The table lists band gap and effective hole mass for 8 crystals that contain scandium, calculated with AM05 in SIESTA 5.4.2. Relaxation was done separately, with PBEsol, ahead of these calculations. Only the mean atomic mass is not computed here. It is derived from the formula.

\begin{tabular}{lrrrr}
\hline
crystal & structure & mean atomic mass (u) & band gap (eV) & hole mass (mₑ) \\
\hline
Sc2GaN3 & P3m1 & 33.61 & 2.356 & 3.4 \\
ScAuO2 & P6\_3/mmc & 68.48 & 1.866 & 0.6 \\
ScAlInN3 & Imm2 & 38.13 & 1.818 & 0.5 \\
YSc6Ga3N10 & Pm & 35.39 & 0.758 & 0.5 \\
Sr2ScNbO6 & P4/mmm & 40.91 & 0.744 & 1.5 \\
YSc4In2N7 & R3m & 42.60 & 0.677 & 0.4 \\
YSc2InN4 & Pmm2 & 43.71 & 0.622 & 0.4 \\
YScAl2N4 & Pmmm & 30.48 & 0.591 & 0.3 \\
\hline
\end{tabular}

Crystals with a larger band gap mostly have a larger effective hole mass. Not every pair follows this. For ScAlInN3 the band gap is 1.818 eV, for Sr2ScNbO6 it is 0.744 eV, yet the effective hole mass of ScAlInN3, at 0.5 mₑ, is smaller than the 1.5 mₑ of Sr2ScNbO6.

Averaged over the 4 crystals that contain yttrium, the band gap is 0.662 eV, against 1.696 eV for the remaining ones. The band gap is largest for Sc2GaN3 and smallest for YScAl2N4, at 2.356 eV and 0.591 eV. Band gaps from AM05 are usually smaller than measured ones. Whether every crystal here can actually be made is not settled by calculations of this kind. Some are known only on paper.